**Silver-doped crystals, with calculated substitution energy and change in volume per atom**

Values of substitution energy and change in volume per atom for 12 silver-doped crystals. They were calculated in VASP 6.6.1 with PBE.

```
crystal    crystal structure                      defect  substitution energy (eV)  change in volume (%)
Y2NiPtBi2                R3m  Ag-doped, cell of 24 atoms                     0.913                 2.558
Pt                       fcc  Ag-doped, cell of 27 atoms                     0.121                 0.283
Hg2TeSe                  R3m  Ag-doped, cell of 28 atoms                     0.451                -1.327
Au                       fcc  Ag-doped, cell of 27 atoms                    -0.185                -0.075
Pb5Te4Se                Fmmm  Ag-doped, cell of 30 atoms                     1.479                -0.536
CdSiN2                   R3m  Ag-doped, cell of 28 atoms                     0.989                -1.432
Cu                       fcc  Ag-doped, cell of 27 atoms                     0.449                 1.923
Fe6PdPt               P4/mmm  Ag-doped, cell of 32 atoms                     1.615                 0.265
MgZnO2                  P3m1  Ag-doped, cell of 36 atoms                     3.845                 1.654
Au2P3                   C2/m  Ag-doped, cell of 30 atoms                     0.288                 0.117
LiBC                P6_3/mmc  Ag-doped, cell of 54 atoms                     2.978                 2.286
SnSe               rock salt  Ag-doped, cell of 32 atoms                     0.692                -1.998
```

No clear trend connects change in volume per atom with substitution energy for these crystals. Ag-doped MgZnO2 has the highest substitution energy in the table, 3.845 eV. Ag-doped Au has the lowest substitution energy, -0.185 eV.

Defect energies are for neutral defects, with atoms exchanged with the pure elements.